# Minimum optical phonon frequency, longitudinal speed of sound and Poisson's ratio of crystals that contain strontium

Calculated values of minimum optical phonon frequency, longitudinal speed of sound and Poisson's ratio for 10 crystals that contain strontium follow. Method: PBE. Program: unnamed code.

```
crystal	structure	min. optical phonon at Γ (cm⁻¹)	longitudinal speed of sound (km/s)	Poisson's ratio
SrZr2PbO6	Pmm2	49.95	5.39	0.309
BaSrZr2O6	Pmm2	44.75	6.57	0.268
SrHgPI	Pmm2	37.76	2.72	0.252
Sr4In2PN	Amm2	38.49	3.31	0.275
SrCaSn2O6	Pmm2	58.07	6.17	0.280
Sr2HfRuO6	C2/m	49.35	5.95	0.330
Sr3Mg3N4	P2/m	63.48	5.62	0.294
SrMn2O4	I4_1/a	56.43	5.73	0.329
SrHf2PbO6	Pmm2	40.99	5.03	0.308
SrHgPCl	Pmm2	32.88	2.70	0.290
```

Of these crystals, Sr3Mg3N4 has the highest minimum optical phonon frequency, at 63.48 cm⁻¹, and SrHgPCl the lowest minimum optical phonon frequency, at 32.88 cm⁻¹. Where the minimum optical phonon frequency is higher, the longitudinal speed of sound is mostly higher as well. Sr3Mg3N4 and BaSrZr2O6 run against the tendency. Sr3Mg3N4 has the higher minimum optical phonon frequency, 63.48 cm⁻¹ against 44.75 cm⁻¹, yet the lower longitudinal speed of sound, 5.62 km/s against 6.57 km/s. Averaged over the 3 crystals that contain phosphorus, the minimum optical phonon frequency is 36.38 cm⁻¹. Over the others it is 51.86 cm⁻¹.